Calculated effective hole mass, Young's modulus and bulk modulus for crystals that contain zinc

For 8 crystals that contain zinc, I give the effective hole mass, Young's modulus and bulk modulus below. These are calculated values, obtained with PBE+D3(BJ) as implemented in the unnamed code.

| crystal | structure | hole mass (mₑ) | Young's modulus (GPa) | bulk modulus (GPa) |
|---|---|---|---|---|
| ZnCdSn2O6 | R3 | 2.65 | 115.92 | 139 |
| ZnCd3Br2Cl6 | P3m1 | 0.99 | 23.47 | 20 |
| Zn3CdBr2Cl6 | P3m1 | 0.90 | 26.48 | 23 |
| Zn2BrCl3 | P3m1 | 0.81 | 29.30 | 24 |
| ZnPbI4 | R-3m | 0.74 | 14.79 | 16 |
| ZnSn3O4 | Pmm2 | 0.68 | 47.77 | 32 |
| ZnSnSe2 | R3m | 0.28 | 37.40 | 28 |
| ZnCd3Se4 | I-42m | 0.23 | 40.32 | 32 |

For Young's modulus, the range runs from 14.79 GPa for ZnPbI4 up to 115.92 GPa for ZnCdSn2O6. The bulk modulus and the Young's modulus tend to rise together in this table.